Change in volume per atom and distance to the site's neighbours, calculated for point defects in crystals that contain oxygen

The table lists the change in volume per atom and distance to the site's neighbours of 12 point defects in crystals that contain oxygen, calculated with PBEsol in Quantum ESPRESSO.

| crystal | crystal structure | defect | change in volume (%) | mean distance to neighbours (Å) |
|---|---|---|---|---|
| SiO2 | C2 | 12.5% N | 3.1 | 1.68 |
| SrWO4 | I4_1/a | Nb-doped, cell of 24 atoms | -0.3 | 1.86 |
| W3MoO12 | P4 | Ta-doped, cell of 32 atoms | 4.4 | 1.93 |
| Ta2O5 | Cmmm | 25% W | -1.1 | 1.96 |
| MgZn4O5 | Imm2 | 25% Fe | 0.3 | 1.98 |
| HfVO4 | Cmmm | Ta-doped, cell of 24 atoms | -0.4 | 1.98 |
| Cu2O | P4_2/nnm | 12.5% F, +1.2% biaxial strain in the (001) plane | 2.8 | 1.99 |
| WSn3O8 | Pmmm | 16.7% Ga | -3.6 | 2.02 |
| IrO2 | rutile | 25% Sb | 3.8 | 2.02 |
| SiGeO4 | P2_1/c | 16.7% In | 5.0 | 2.06 |
| BaSrO2 | P-6m2 | N-doped, cell of 36 atoms | 0.7 | 2.68 |
| Ba2TaBiO6 | R-3 | Ag-doped, cell of 30 atoms | -3.2 | 2.87 |

Of all the entries, SiGeO4 with 16.7% In has the largest change in volume per atom, at 5.0 %. The smallest change in volume per atom, -3.6 %, is found for WSn3O8 with 16.7% Ga. The distance to the site's neighbours does not follow the change in volume per atom in any clear way here.